Calculated band gaps of crystals that contain aluminium

For 13 crystals that contain aluminium, we collect here the band gaps as calculated with GLLB-SC using GPAW. The geometries were taken from an earlier relaxation carried out with r2SCAN+D3(BJ). Only the mean atomic mass is not computed here. It is fixed by the formula of each crystal.

| crystal | mean atomic mass (u) | band gap (eV) |
|---|---|---|
| ScAlCl6 (R3) | 35.58 | 6.5 |
| AlB6N7 (Fmm2) | 13.56 | 5.8 |
| AlB7N8 (P-6m2) | 13.42 | 5.1 |
| AlBN2 (Pmm2) | 16.45 | 4.6 |
| AlPS4 (I222) | 31.03 | 4.4 |
| AlB7N8 (Cm) | 13.42 | 3.9 |
| AlTe (C2/m) | 77.29 | 2.6 |
| AlSe (C2/m) | 52.98 | 2.4 |
| Al2SeS (P3m1) | 41.25 | 2.4 |
| AlSe (P-6m2) | 52.98 | 2.3 |
| Al2Ga2Se3S (P3m1) | 57.80 | 2.0 |
| Al2Ga6Te3Se3S2 (Pm) | 72.26 | 1.7 |
| AlBAs2 (Pmm2) | 46.91 | 1.0 |

The largest band gap in the table belongs to ScAlCl6 (6.5 eV), and the smallest to AlBAs2 (1.0 eV). The band gap and the mean atomic mass tend to run counter to each other, with a larger band gap generally accompanied by a lower mean atomic mass. AlTe does not fit this tendency: its band gap is larger than that of AlBAs2 (2.6 eV against 1.0 eV), yet its mean atomic mass is higher (77.29 u against 46.91 u). ScAlCl6 and AlB7N8 (Cm) also go against the tendency. With 6.5 eV, ScAlCl6 has the larger band gap of the two (AlB7N8 (Cm): 3.9 eV), but its mean atomic mass of 35.58 u is higher than the 13.42 u found for AlB7N8 (Cm). Of the crystals in the table, 5 contain selenium. Their mean band gap is 2.2 eV, against 4.2 eV for the others.